Below are effective electron mass, minimum direct gap and mean nearest-neighbour distance of 11 crystals of space group Pm. All values come from PBE calculations in GPAW.

| crystal | electron mass (mₑ) | minimum direct gap (eV) | mean nearest-neighbour distance (Å) |
|---|---|---|---|
| HfSi7C8 | 0.437 | 1.81 | 1.9111 |
| AlBP2 | 0.380 | 0.66 | 2.0852 |
| HfSi3GeSnN8 | 0.374 | 2.01 | 1.8073 |
| Zn3GeTeSe2S | 0.312 | 1.32 | 2.4825 |
| KNaTe2H2 | 0.306 | 2.17 | 2.1571 |
| Si2GeSnO8 | 0.302 | 2.02 | 1.8555 |
| Cs3KAg2As2 | 0.288 | 0.90 | 3.1272 |
| Cs3KAg2Bi2 | 0.188 | 0.75 | 3.3570 |
| Zn2Cd2SeS3 | 0.123 | 0.89 | 2.4405 |
| MgZn2CdSe4 | 0.108 | 1.10 | 2.5205 |
| Al2GaSb2As | 0.052 | 0.44 | 2.5799 |

Where the mean nearest-neighbour distance is larger, the effective electron mass is mostly smaller. The trend does not hold for HfSi7C8 and HfSi3GeSnN8. With 1.9111 Å against 1.8073 Å, the mean nearest-neighbour distance of HfSi7C8 is larger, while its effective electron mass, 0.437 mₑ against 0.374 mₑ, is larger. The 3 crystals that contain silicon have a mean effective electron mass of 0.371 mₑ, the others one of 0.220 mₑ. The calculations do not establish that these crystals can all be made. Some have never existed outside of paper.